**Calculated Poisson's ratio, band gap, Debye temperature and bulk modulus for crystals that contain aluminium**

Each row holds one of 6 crystals that contain aluminium, with its Poisson's ratio, band gap, Debye temperature and bulk modulus as calculated by r2SCAN in VASP.

```
crystal            Poisson's ratio  band gap (eV)  elastic Debye temperature (K)  bulk modulus (GPa)
TiNbAl2 (P4/mmm)             0.271            0.0                          506.5                 138
AlIr (CsCl type)             0.309            0.0                          401.6                 254
Ba2AlOsO6 (Fm-3m)            0.263            0.6                          515.2                 181
Al3GaSb3As (Pm)              0.255            0.9                          306.1                  59
InAlSb2 (I-42d)              0.269            1.0                          244.2                  50
AlSiCN (P3m1)                0.207            3.9                         1054.1                 218
```

As a rule, though not without exceptions, the Poisson's ratio is lower where the band gap is larger. The tendency does not hold for InAlSb2 and Ba2AlOsO6. Although InAlSb2 has a larger band gap (1.0 eV, against 0.6 eV for Ba2AlOsO6), its Poisson's ratio of 0.269 is higher than the 0.263 of Ba2AlOsO6.